### Table of maximum atomic spin moment and mean nearest-neighbour distance for a set of single layers

The table below lists the maximum atomic spin moment and mean nearest-neighbour distance of 7 single layers, all calculated with LDA in CP2K.

```
crystal     max. spin moment of an atom (μB)  mean nearest-neighbour distance (Å)
Cr2Br3Cl3                              3.117                                 2.36
CrTe2                                  2.949                                 2.65
MnSiS3                                 2.632                                 2.28
Cr4S3Br4O                              3.195                                 2.26
MnFePBr                                2.652                                 2.28
ZrTiBi2Br2                             0.000                                 2.70
GaFeCl2O2                              3.813                                 2.04
```

Sorting the table by mean nearest-neighbour distance shows that the maximum atomic spin moment mostly goes the other way, so a larger mean nearest-neighbour distance tends to go with a smaller maximum atomic spin moment. Not every crystal fits, though. CrTe2 has a mean nearest-neighbour distance of 2.65 Å against 2.28 Å for MnSiS3, but its maximum atomic spin moment, at 2.949 μB, is larger than the 2.632 μB of MnSiS3. The maximum atomic spin moment spans from 0.000 μB for ZrTiBi2Br2 up to 3.813 μB for GaFeCl2O2.